**Computed densities of states near the Fermi level in crystals that contain silicon**

For this exercise I calculated the densities of states near the Fermi level of 10 crystals that contain silicon with WC, running Quantum ESPRESSO, and collected the results in the table below. I took crystal structures that had already been relaxed with r2SCAN. The mean atomic mass in the table is not a result of the calculations. It follows from the formula alone.

<table>
<tr><th>crystal</th><th>structure</th><th>mean atomic mass (u)</th><th>DOS within 0.2 eV of the Fermi level (states/eV per atom)</th></tr>
<tr><td>Cu2SiO4</td><td>I-42m</td><td>31.3</td><td>0.4</td></tr>
<tr><td>VW2Si4Ge2</td><td>C2/m</td><td>75.1</td><td>0.3</td></tr>
<tr><td>Co2Si</td><td>P6_3/mmc</td><td>48.7</td><td>0.8</td></tr>
<tr><td>HfNb2NiSi4</td><td>Pm</td><td>66.9</td><td>0.4</td></tr>
<tr><td>TiWSiC3</td><td>P3m1</td><td>49.3</td><td>0.4</td></tr>
<tr><td>NiIrSi2</td><td>Pmn2_1</td><td>76.8</td><td>0.2</td></tr>
<tr><td>TiPtSi4</td><td>Amm2</td><td>59.2</td><td>0.5</td></tr>
<tr><td>TiMoSi2</td><td>Pmn2_1</td><td>50.0</td><td>0.5</td></tr>
<tr><td>CoNiPt2Si2</td><td>R3m</td><td>94.0</td><td>0.7</td></tr>
<tr><td>SiGe3C2</td><td>P3m1</td><td>45.0</td><td>0.2</td></tr>
</table>

Co2Si and TiWSiC3 have nearly the same mean atomic mass (48.7 u and 49.3 u) but clearly different densities of states near the Fermi level (0.8 states/eV per atom and 0.4 states/eV per atom). The mean atomic mass and density of states near the Fermi level columns show no clear relation to each other.